## Crystals of three elements: band gaps

9 crystals of three elements. Columns: band gaps. Values calculated with PBE+D3(BJ)+SOC, run in GPAW. Crystal structures were relaxed with PBE before these calculations. The mean atomic mass column comes from the formula, not from the calculations.

```
crystal,band gap (eV),mean atomic mass (u)
NaLiCl2 (R-3m),5.401,25.21
KNaCl2 (R-3m),4.918,33.25
NaAgCl2 (R-3m),2.428,50.44
AlCuS2 (I-42d),1.642,38.66
Ga2AsP (R3m),0.678,61.34
InAuSe2 (P3m1),0.000,117.43
Cu8SbAs3 (Amm2),0.000,71.24
Au8SbAs3 (Amm2),0.000,160.19
AlAuSe2 (P3m1),0.000,95.47
```

In most rows a higher mean atomic mass goes with a smaller band gap. NaAgCl2 vs AlCuS2: the mean atomic mass of NaAgCl2 is higher (50.44 u vs 38.66 u), its band gap larger (2.428 eV vs 1.642 eV). Contrary to the trend. Averaged over the 3 crystals that contain chlorine, the band gap is 4.249 eV. Over the rest it is 0.387 eV.